Below are 11 films that contain iridium, each with its density of states near the Fermi level, work function and surface energy as calculated with PBE in CP2K.

| crystal | crystal structure | film | DOS within 0.2 eV of the Fermi level (states/eV per atom) | work function (eV) | surface energy (J/m²) |
|---|---|---|---|---|---|
| PtIrSi2(010) | P2_1/m | 7.2 Å | 0.432 | 4.88 | 1.90 |
| Ni3IrSi2Ge2(100) | I4mm | 6.9 Å | 0.510 | 4.62 | 0.98 |
| NiIrSiGe(100) | Pmn2_1 | 3.5 Å | 0.559 | 4.67 | 1.32 |
| PdIr(110) | P4/mmm | 3.9 Å | 1.846 | 5.23 | 2.10 |
| MgMn2Ir(100) | Ama2 | 9.0 Å | 0.853 | 4.27 | 1.31 |
| AgIrRu2(110) | Pmmm | 4.5 Å | 1.294 | 5.07 | 1.76 |
| Al3NiRhIr(110) | P4mm | 8.4 Å | 0.427 | 4.90 | 1.74 |
| NiPd2IrGe2(010) | P2_1/m | 7.5 Å | 0.529 | 4.65 | 1.47 |
| TiIrO4(100) | Cmmm | 9.6 Å | 0.630 | 5.96 | 1.30 |
| PtIrSiGe(010) | P2_1/m | 7.3 Å | 0.485 | 4.82 | 1.65 |
| YCoIrSi2(100) | I-4m2 | 6.0 Å | 0.716 | 4.37 | 2.12 |

The surface energy ranges from 0.98 J/m² for Ni3IrSi2Ge2(100) up to 2.12 J/m² for YCoIrSi2(100). In this table the surface energy and the work function show no clear relation. Averaged over the 4 crystals that contain germanium, the surface energy is 1.35 J/m². Over the remaining ones it is 1.75 J/m². MgMn2Ir(100) (surface energy 1.31 J/m²) and TiIrO4(100) (surface energy 1.30 J/m²) are nearly level in surface energy. In work function they differ clearly, 4.27 eV against 5.96 eV.